Mean nearest-neighbour distance and lattice parameter c for a set of crystals of space group I-42d

Values: mean nearest-neighbour distance and lattice parameter c of 9 crystals of space group I-42d, obtained from PBEsol+D3 calculations run in GPAW.

| crystal | mean nearest-neighbour distance (Å) | c (Å) |
|---|---|---|
| MgCdSe2 | 2.5560 | 11.9199 |
| CdGeP2 | 2.3727 | 10.7932 |
| AgGaS2 | 2.3352 | 10.4668 |
| CdSnP2 | 2.5069 | 11.4798 |
| CdPbP2 | 2.5377 | 11.8067 |
| ZnGeAs2 | 2.4183 | 11.1168 |
| MgCdTe2 | 2.7593 | 12.7977 |
| CdSiP2 | 2.3123 | 10.4495 |
| ZnSnAs2 | 2.4694 | 11.6403 |

- The mean nearest-neighbour distance ranges from 2.3123 Å for CdSiP2 to 2.7593 Å for MgCdTe2.
- In most pairs of crystals, the one with the larger lattice parameter c also has the larger mean nearest-neighbour distance.
- ZnSnAs2 goes against this: its lattice parameter c is larger than that of CdSnP2 (11.6403 Å against 11.4798 Å), yet its mean nearest-neighbour distance is smaller (2.4694 Å against 2.5069 Å).